For 10 crystals of space group Cm, the effective electron mass, effective hole mass and mean nearest-neighbour distance were computed with PBE+D3(BJ) in the unnamed plane-wave code, and the results appear in the table.

| crystal | electron mass (mₑ) | hole mass (mₑ) | mean nearest-neighbour distance (Å) |
|---|---|---|---|
| W3MoS4O4 | 0.65 | 0.525 | 2.1480 |
| Be2IBr3 | 0.57 | 2.521 | 2.2262 |
| ZrHf3Se3S5 | 0.50 | 0.263 | 2.5730 |
| Sn4Se3S5 | 0.34 | 0.589 | 2.6206 |
| AlGa2In3Se6 | 0.20 | 0.298 | 2.5679 |
| Bi4I3Br | 0.16 | 0.508 | 3.0474 |
| In6TeSe3S2 | 0.09 | 0.168 | 2.6270 |
| Al4Ga2Tl6Se9S3 | 0.09 | 0.976 | 2.5475 |
| Ga3In3TeSe5 | 0.08 | 0.142 | 2.5397 |
| Ga2In2TeSe3 | 0.07 | 0.126 | 2.5562 |

- No clear link between the mean nearest-neighbour distance and the effective electron mass emerged from these values.
- No crystal in the table exceeded the mean nearest-neighbour distance of Bi4I3Br, which came to 3.0474 Å, and none fell below the 2.1480 Å of W3MoS4O4.
- Although the mean nearest-neighbour distance of ZrHf3Se3S5 (2.5730 Å) was close to that of Ga3In3TeSe5 (2.5397 Å), their effective electron masses differed markedly, at 0.50 mₑ and 0.08 mₑ.